# Young's modulus, transverse speed of sound and longitudinal speed of sound of crystals that contain magnesium

Listed below are 20 crystals that contain magnesium together with their Young's modulus, transverse speed of sound and longitudinal speed of sound. The values come from MACE-MPA-0 calculations performed in MACE 0.3.16. The mean atomic mass is not a calculated result but follows directly from the chemical formula.

```
crystal,structure,Young's modulus (GPa),transverse speed of sound (km/s),longitudinal speed of sound (km/s),mean atomic mass (u)
MgCdHg8Se10,P3m1,34.9,1.4,2.878,126.56
Mg4CdHgAs4,Pm,35.0,1.6,3.537,70.99
Mg2Zn2CdSe5,Imm2,50.3,2.1,4.110,68.66
Mg2Mn3AlSe8,R-3m,45.7,1.9,4.248,62.30
SrCaMg4,P6_3mc,42.4,2.9,4.921,37.49
MgHf2ZnO6,R3,144.0,2.7,5.385,54.27
MgGe2B2,Pnnm,106.8,3.1,5.781,38.24
MgAl7,P-6m2,46.5,2.5,6.005,26.65
MgZnO2,Cmmm,79.7,2.7,6.024,30.42
Mg2GeSnO6,Cm,132.6,3.3,6.317,33.59
Na4MgZnSi2O8,P1,91.0,3.5,6.421,22.86
Mg3GaInO6,R3m,134.0,3.4,6.712,32.13
Mg4SiPbO8,F-43m,184.3,3.8,6.979,32.89
MgZnSi2O6,C2/c,149.2,4.2,7.036,24.18
Mg2SiSnN4,Aem2,173.6,4.0,7.349,31.43
Mg6TeSeO12,R-3,180.4,4.2,7.424,27.22
Mg6CdO7,R-3m,231.9,4.7,7.939,26.45
Mg2Al3InO8,Cm,186.4,4.2,7.985,26.60
CaMgTi4O8,Amm2,186.6,4.0,8.079,27.42
MgZrAl2O6,P4/mmm,303.5,5.2,8.863,26.55
```

- Of all entries, MgZrAl2O6 shows the highest longitudinal speed of sound (8.863 km/s). At the other end stands MgCdHg8Se10, with 2.878 km/s.
- There is a general tendency for the longitudinal speed of sound to increase along with the transverse speed of sound, with some departures from it.
- One departure concerns SrCaMg4 and MgAl7. The transverse speed of sound is 2.9 km/s for SrCaMg4 and 2.5 km/s for MgAl7, while the longitudinal speed of sound is 4.921 km/s and 6.005 km/s respectively, so the longitudinal speed of sound of SrCaMg4 is lower despite the higher transverse speed of sound.
- For the 12 entries that contain oxygen, the longitudinal speed of sound averages 7.097 km/s. The corresponding mean for the other entries is 4.854 km/s.